Here are the minimum optical phonon frequency, effective electron mass and maximum zone-centre phonon frequency without LO shift I calculated for 10 crystals of space group Cmc2_1, using PBEsol as implemented in the unnamed code. The column with the mean atomic mass needs no calculation, as it is fixed by the formula.

| crystal | mean atomic mass (u) | min. optical phonon at Γ (cm⁻¹) | electron mass (mₑ) | max. phonon at Γ, no LO shift (cm⁻¹) |
|---|---|---|---|---|
| LuTaO4 | 69.99 | 62.20 | 1.7 | 910.6 |
| YTaO4 | 55.64 | 68.95 | 1.6 | 883.8 |
| La2Ti2O7 | 44.14 | 49.65 | 1.4 | 799.3 |
| Li2PNO2 | 15.14 | 195.02 | 0.6 | 1082.7 |
| SrZnF4 | 38.17 | 63.72 | 0.5 | 467.2 |
| Al3P2N | 26.15 | 116.98 | 0.4 | 627.8 |
| Sr2MgSb2 | 88.61 | 58.72 | 0.3 | 253.5 |
| Ge2As2O | 62.22 | 56.30 | 0.3 | 626.8 |
| Mg2AsN3 | 27.59 | 181.30 | 0.3 | 819.3 |
| Mg2CdSeS2 | 50.69 | 49.53 | 0.2 | 341.6 |

- The effective electron mass and the maximum zone-centre phonon frequency without LO shift broadly go together here, so that a larger effective electron mass usually comes with a higher maximum zone-centre phonon frequency without LO shift.
- An example that does not follow the pattern is SrZnF4, whose effective electron mass of 0.5 mₑ exceeds the 0.3 mₑ of Mg2AsN3, while the maximum zone-centre phonon frequency without LO shift of SrZnF4 (467.2 cm⁻¹) is lower than that of Mg2AsN3 (819.3 cm⁻¹).
- YTaO4 and Li2PNO2 go against it too, since YTaO4 has the larger effective electron mass (1.6 mₑ against 0.6 mₑ) and yet its maximum zone-centre phonon frequency without LO shift is lower than that of Li2PNO2 (883.8 cm⁻¹ against 1082.7 cm⁻¹).
- The 5 crystals that contain oxygen have a mean effective electron mass of 1.1 mₑ, while the others average 0.3 mₑ.